# Films that contain aluminium, work function and density of states near the Fermi level

I calculated the work function and density of states near the Fermi level of 10 films that contain aluminium with PBEsol+D3(BJ), using GPAW, and collected the results in the table below. I took the crystal structures as relaxed with PBEsol and did not relax them again.

| crystal | crystal structure | film | work function (eV) | DOS within 0.2 eV of the Fermi level (states/eV per atom) |
|---|---|---|---|---|
| Al5Cu4Ag(010) | Cm | 8.2 Å | 4.669 | 0.335 |
| AlSb(110) | – | 8 Å, Sb at the surface | 4.894 | 0.400 |
| AlGaAu(110) | half-Heusler | 8.5 Å | 4.691 | 0.446 |
| Mg4AlSb(11-20) | R-3m | 7.0 Å | 3.949 | 0.454 |
| Sr5Al3Ga2Ge5(11-20) | – | 11 Å, Ga at the surface | 3.812 | 0.460 |
| Al2BiSb(110) | – | 8 Å, Bi at the surface | 4.508 | 0.352 |
| Al2SbAs(110) | – | 8 Å, As at the surface | 4.897 | 0.254 |
| BaAl4(100) | I4/mmm | 9.0 Å | 3.552 | 0.487 |
| SrAlGe(11-20) | – | 11 Å, Al at the surface | 3.787 | 0.451 |
| Al2Cu(110) | antifluorite | 6.1 Å | 4.454 | 0.429 |

On the whole, a larger work function goes with a lower density of states near the Fermi level in this table. This does not hold for AlSb(110) and Al5Cu4Ag(010): AlSb(110) has the larger work function of the two, 4.894 eV against 4.669 eV, and still the higher density of states near the Fermi level, 0.400 states/eV per atom against 0.335 states/eV per atom. I see the same kind of exception for AlGaAu(110) and Al2BiSb(110). With 4.691 eV, AlGaAu(110) has a larger work function than Al2BiSb(110) with 4.508 eV, but its density of states near the Fermi level of 0.446 states/eV per atom is higher than the 0.352 states/eV per atom of Al2BiSb(110).